The table below lists the density of states near the Fermi level and work function of 11 films with (001) faces, calculated with PBE in Quantum ESPRESSO 7.5.

| crystal | crystal structure | film | DOS within 0.2 eV of the Fermi level (states/eV per atom) | work function (eV) |
|---|---|---|---|---|
| YS(001) | rock salt | 13.8 Å | 0.411 | 2.45 |
| Ti(001) | fcc | 6.2 Å | 2.333 | 3.93 |
| Al3Cu2Ag(001) | – | 13 Å, Ag at the surface | 0.300 | 4.05 |
| MnS(001) | rock salt | 15.3 Å | 0.507 | 4.06 |
| SnP(001) | rock salt | 22.4 Å | 0.406 | 4.26 |
| Mn3Cu2O5(001) | – | 11 Å, Cu at the surface | 0.400 | 4.46 |
| TiAl3Ni(001) | – | 10 Å, Ni at the surface | 0.826 | 4.60 |
| PdSi(001) | Pnma | 15.4 Å | 0.382 | 4.64 |
| TiAl4(001) | Immm | 14.0 Å | 0.834 | 4.64 |
| AlCu5(001) | P2/m | 19.0 Å | 0.305 | 4.89 |
| La2BC3(001) | – | 13 Å, B at the surface | 0.434 | 5.55 |

If you sort the crystals by work function, the density of states near the Fermi level column shows no clear pattern. The work function ranges from 2.45 eV for YS(001) to 5.55 eV for La2BC3(001).